## Table of density and volume per atom for crystals that contain antimony

For 18 crystals that contain antimony, the density and volume per atom were calculated with r2SCAN+D4, using VASP, and are collected in the following table. The mean atomic mass in the table was not calculated but follows from the formula of each crystal.

| crystal | mean atomic mass (u) | density (g/cm³) | volume per atom (Å³) |
|---|---|---|---|
| Al4SbN3 (Cm) | 34.0 | 3.8 | 14.7 |
| LiSbO3 (R-3) | 35.3 | 5.3 | 11.1 |
| Al5SbAs5P (Cm) | 55.2 | 3.9 | 23.3 |
| Sb2O3 (Fd-3m) | 58.3 | 5.7 | 17.0 |
| Ga2SbN (P-4m2) | 68.8 | 6.1 | 18.7 |
| Ga2SbP (P-4m2) | 73.0 | 5.1 | 24.0 |
| Li2AuSb (F-43m) | 83.2 | 8.0 | 17.3 |
| BiSbBr2O2 (Imma) | 87.1 | 7.0 | 20.6 |
| SbBr3 (C2/m) | 90.4 | 4.4 | 34.2 |
| InAlSb2 (P-4m2) | 96.3 | 5.0 | 31.9 |
| AgSbSe2 (P4/mmm) | 96.9 | 6.9 | 23.2 |
| Cs3SbBr6 (Fm-3m) | 100.0 | 3.6 | 46.0 |
| In3Sb2N (Immm) | 100.3 | 7.2 | 23.2 |
| In2SbAs (P3m1) | 106.6 | 5.6 | 31.5 |
| AuSbPBr (P3m1) | 107.4 | 6.9 | 25.8 |
| SbSeI (Pnma) | 109.2 | 5.6 | 32.4 |
| InSb (wurtzite) | 118.3 | 5.6 | 34.8 |
| BiSbTe2Se (R3m) | 133.0 | 6.9 | 32.2 |

The largest volume per atom in the table is found for Cs3SbBr6 (46.0 Å³), and the smallest for LiSbO3 (11.1 Å³). A tendency can be seen for the mean atomic mass to be higher where the volume per atom is larger. Against this tendency, SbBr3 has a larger volume per atom than AuSbPBr (34.2 Å³ against 25.8 Å³) and still a lower mean atomic mass (90.4 u against 107.4 u). The tendency is also broken by Al5SbAs5P and Li2AuSb. Although a larger volume per atom is found for Al5SbAs5P (23.3 Å³, compared with 17.3 Å³ for Li2AuSb), its mean atomic mass, 55.2 u, is lower than the 83.2 u of Li2AuSb. Although their volumes per atom are nearly the same, 23.3 Å³ for Al5SbAs5P and 23.2 Å³ for In3Sb2N, the two differ clearly in mean atomic mass: 55.2 u for Al5SbAs5P, 100.3 u for In3Sb2N.